### Values of volume per atom, minimum direct gap and effective hole mass for a set of crystals of three elements

Here are 12 crystals of three elements with their volume per atom, minimum direct gap and effective hole mass, calculated with PBEsol using VASP.

| crystal | structure | volume per atom (Å³) | minimum direct gap (eV) | hole mass (mₑ) |
|---|---|---|---|---|
| ScAl5N6 | C2/m | 8.816 | 3.142 | 0.548 |
| LiPN2 | I-42d | 9.299 | 4.498 | 1.208 |
| LuScO3 | P-3m1 | 11.527 | 4.044 | 0.833 |
| FeRuS4 | P2/m | 14.050 | 1.038 | 0.846 |
| InBiO3 | C2/m | 14.803 | 1.908 | 0.900 |
| AlB2As3 | Imm2 | 16.406 | 0.638 | 0.242 |
| ScCuS2 | R-3m | 21.134 | 1.806 | 0.441 |
| PtSnS4 | P-4m2 | 21.636 | 1.584 | 0.927 |
| LiAuBr2 | R-3m | 21.799 | 1.135 | 0.699 |
| Mg5Cd3Se8 | P222 | 26.896 | 1.660 | 0.372 |
| BaLiSb | P-6m2 | 30.824 | 0.583 | 0.146 |
| Al2InSb3 | I-4m2 | 30.990 | 0.768 | 0.116 |

Of all the crystals here, Al2InSb3 has the largest volume per atom (30.990 Å³) and ScAl5N6 the smallest (8.816 Å³). Crystals with a larger volume per atom mostly have a smaller minimum direct gap, though not in every case.

Compare Mg5Cd3Se8 with AlB2As3. The volume per atom of Mg5Cd3Se8 is larger (26.896 Å³ against 16.406 Å³), and still its minimum direct gap of 1.660 eV is larger than that of AlB2As3, which is 0.638 eV. Averaged over the 3 crystals that contain scandium, the volume per atom comes to 13.826 Å³. For the rest it is 20.745 Å³.